Values of mean nearest-neighbour distance, density and band gap are given for 8 crystals of space group C2. They were obtained from rev-vdW-DF2 calculations run in CP2K. The mean atomic mass is not a calculated result. It follows from the chemical formula.

```
crystal       mean nearest-neighbour distance (Å)  density (g/cm³)  mean atomic mass (u)  band gap (eV)
ZnCdAs2S6                                   2.300            3.885                  52.0           1.29
LiZnPTe2Se2                                 2.413            4.361                  73.8           0.63
VGaCu4Se8                                   2.364            5.299                  71.9           0.00
Tc2N3F3                                     1.847            4.911                  36.6           0.00
Re2N3F3                                     1.853            7.786                  58.9           0.00
Cd4Hg2Te4SeS                                2.742            6.085                 122.7           0.00
Ta3Si2Ge4                                   2.629           10.305                  98.8           0.00
In2TeS2                                     2.647            5.315                  84.3           0.00
```

A higher mean atomic mass mostly goes with a larger mean nearest-neighbour distance in these crystals. A deviation: Re2N3F3 has mean atomic mass 58.9 u and mean nearest-neighbour distance 1.853 Å, while ZnCdAs2S6 has mean atomic mass 52.0 u and mean nearest-neighbour distance 2.300 Å. Although the mean atomic mass of Re2N3F3 is higher, its mean nearest-neighbour distance is smaller. Cd4Hg2Te4SeS has the largest mean nearest-neighbour distance in the table, 2.742 Å. The smallest is that of Tc2N3F3, 1.847 Å.